## Calculated maximum shift of a host atom, outward shift of the neighbours and defect formation energy for a set of nitrogen vacancies

Here are the calculated maximum shift of a host atom, outward shift of the neighbours and defect formation energy for 9 nitrogen vacancies, obtained with PET-OMat-S in UPET.

| crystal | crystal structure | defect | max. shift of a host atom (Å) | mean outward shift of neighbours (Å) | defect formation energy (eV) |
|---|---|---|---|---|---|
| Si2N2O | Cmc2_1 | N vacancy, cell of 29 atoms | 0.23 | -0.075 | 5.15 |
| AlGaIn6N8 | P3m1 | N vacancy (site 3 of 4), cell of 31 atoms | 0.18 | -0.032 | 1.27 |
| Sc2InN3 | C2/m | N vacancy (site 2 of 4), cell of 23 atoms | 0.31 | -0.010 | 2.18 |
| Al2InN3 | P3m1 | N vacancy (site 3 of 6), cell of 47 atoms | 0.46 | 0.017 | 0.69 |
| Al5InN6 | P3m1 | N vacancy (site 6 of 6), cell of 47 atoms | 0.47 | 0.020 | 0.38 |
| Hf4CN3 | R-3m | N vacancy (site 2 of 2), cell of 31 atoms | 0.03 | 0.034 | 3.62 |
| HfTi3CN3 | R3m | N vacancy (site 3 of 3), +4.5% biaxial strain in the (0001) plane, cell of 31 atoms | 0.09 | 0.059 | 3.26 |
| ZrTiN2 | R-3m | N vacancy, cell of 27 atoms | 0.13 | 0.088 | 2.89 |
| Y2Al2GaInN6 | P1 | N vacancy (site 1 of 6), cell of 35 atoms | 0.37 | 0.178 | 2.62 |

There is a tendency for the defect formation energy to be lower in crystals whose maximum shift of a host atom is larger. The N vacancy in Si2N2O and the N vacancy in HfTi3CN3 go against this. The maximum shift of a host atom of the N vacancy in Si2N2O is larger (0.23 Å against 0.09 Å), but its defect formation energy is higher (5.15 eV against 3.26 eV).